Below are volumes per atom of 8 crystals of space group P-43m. We calculated them with VASP 6.6.1 at the PBE level. Note on the mass column: these values come from the formulas, not from the calculations.

```
crystal,mean atomic mass (u),volume per atom (Å³)
MnAlCoMo,59.2,12.66
B4Sb3As,60.4,17.25
Zn4Te3O,82.5,24.32
Si4GeSn3,67.6,26.36
Cd4SeS3,78.1,26.98
Cd4TeS3,84.2,28.43
Cd4Te3S,108.1,33.48
Li3SbTe4,81.6,39.81
```

The largest volume per atom in the table belongs to Li3SbTe4, at 39.81 Å³. The smallest belongs to MnAlCoMo, at 12.66 Å³. A larger volume per atom mostly goes with a higher mean atomic mass here.

An example against the trend: Cd4SeS3 has a volume per atom of 26.98 Å³, Zn4Te3O one of 24.32 Å³. The mean atomic mass of Cd4SeS3 is 78.1 u, which is lower than 82.5 u for Zn4Te3O. The mean volume per atom is 31.51 Å³ for the 4 crystals that contain tellurium. It is 20.81 Å³ for all other entries.